This table lists the minimum direct gap and formation energy of 14 crystals that contain tellurium, as calculated with r2SCAN in the unnamed plane-wave code.

| crystal | structure | minimum direct gap (eV) | formation energy (eV/atom) |
|---|---|---|---|
| Sr5TeSe4 | I4/m | 2.849 | -2.2959 |
| Cu2HgSiTe4 | I-42m | 0.317 | -0.1504 |
| HgZnTe2 | P6_3mc | 0.391 | -0.3570 |
| MnTe | NiAs type | 1.339 | -0.5740 |
| Sc2Ge2Te4Se | Cm | 1.169 | -0.8333 |
| GeSn4Te4Se | R3m | 0.490 | -0.2342 |
| MgPb3Te2Se2 | R3m | 1.038 | -0.7138 |
| AlAuTe2 | I-42d | 0.729 | -0.3483 |
| LiAl2AgTe4 | I-4 | 2.367 | -0.6504 |
| CdAg2SnTe3S | Cc | 0.196 | -0.3034 |
| NaSrLaTeO6 | F-43m | 3.821 | -2.4155 |
| Ga2Ag2TeSe3 | C2 | 0.804 | -0.4830 |
| BaLiLaTeO6 | F-43m | 3.925 | -2.4931 |
| LiBiTeO6 | Imma | 0.842 | -1.0893 |

As a rule, a higher formation energy goes with a smaller minimum direct gap in this table, though not in every case. Against the tendency, MnTe has a higher formation energy than LiBiTeO6 (-0.5740 eV/atom against -1.0893 eV/atom) and still a minimum direct gap that is larger, 1.339 eV against 0.842 eV. Another such case involves LiAl2AgTe4 and Sc2Ge2Te4Se. Although the formation energy of LiAl2AgTe4 (-0.6504 eV/atom) is higher than that of Sc2Ge2Te4Se (-0.8333 eV/atom), the minimum direct gap of LiAl2AgTe4 is larger, at 2.367 eV compared with 1.169 eV.